# Elastic constant C11 and shear modulus calculated for crystals that contain sulfur

For 9 crystals that contain sulfur, we calculated the elastic constant C11 and shear modulus with SevenNet-l3i5+D3(BJ), using SevenNet 0.13.0. The results are collected in the table below.

| crystal | structure | C11 (GPa) | shear modulus (GPa) |
|---|---|---|---|
| Cs2SI3Br3 | R3m | 16 | 3 |
| Al4TeSeS2 | P3m1 | 72 | 12 |
| Zr3HfS8 | R-3m | 120 | 22 |
| Ga4TeSe2S | P3m1 | 62 | 11 |
| GaInS3 | R3c | 117 | 13 |
| GaIn3Se3S | P3m1 | 65 | 12 |
| GaInS2 | P-6m2 | 75 | 13 |
| ZrS2 | CdI2 type | 124 | 26 |
| CSO | R3m | 7 | 4 |

As a rule, though not without exceptions, the crystals with the higher elastic constants C11 also show the higher shear moduli. An example that departs from the trend is Cs2SI3Br3. Its elastic constant C11 of 16 GPa lies above the 7 GPa of CSO, yet its shear modulus is lower: 3 GPa against 4 GPa. Of all entries, ZrS2 shows the highest shear modulus and Cs2SI3Br3 the lowest, at 26 GPa and 3 GPa respectively.